The following table gives the density of states near the Fermi level and defect formation energy of 9 tin vacancies. Every value in it was calculated with r2SCAN in VASP.

| crystal | crystal structure | defect | DOS within 0.4 eV of the Fermi level (states/eV per atom) | defect formation energy (eV) |
|---|---|---|---|---|
| Si3GeSn2 | P3m1 | Sn vacancy (site 2 of 2), cell of 23 atoms | 0.258 | 0.087 |
| PtSn4 | Ccce | Sn vacancy, cell of 29 atoms | 0.360 | 0.784 |
| Cu3Sn | P6_3/mmc | Sn vacancy, cell of 23 atoms | 0.261 | 1.501 |
| Si3Sn | C2/m | Sn vacancy, cell of 31 atoms | 0.161 | 1.534 |
| SnTe2 | Fd-3m | Sn vacancy, cell of 23 atoms | 0.453 | 1.558 |
| Si2Ge3Sn | P3m1 | Sn vacancy, cell of 23 atoms | 0.221 | 2.212 |
| Ge7Sn | Amm2 | Sn vacancy, cell of 31 atoms | 0.166 | 2.347 |
| SiGe2Sn | Pmn2_1 | Sn vacancy, cell of 31 atoms | 0.201 | 2.808 |
| Pd5GeSn | P4/mmm | Sn vacancy, cell of 27 atoms | 0.378 | 3.325 |

The density of states near the Fermi level ranges from 0.161 states/eV per atom for the Sn vacancy in Si3Sn up to 0.453 states/eV per atom for the Sn vacancy in SnTe2. I can make out no clear relation between density of states near the Fermi level and defect formation energy in this table. The defects are neutral, and their energies are for atoms exchanged with the pure elements.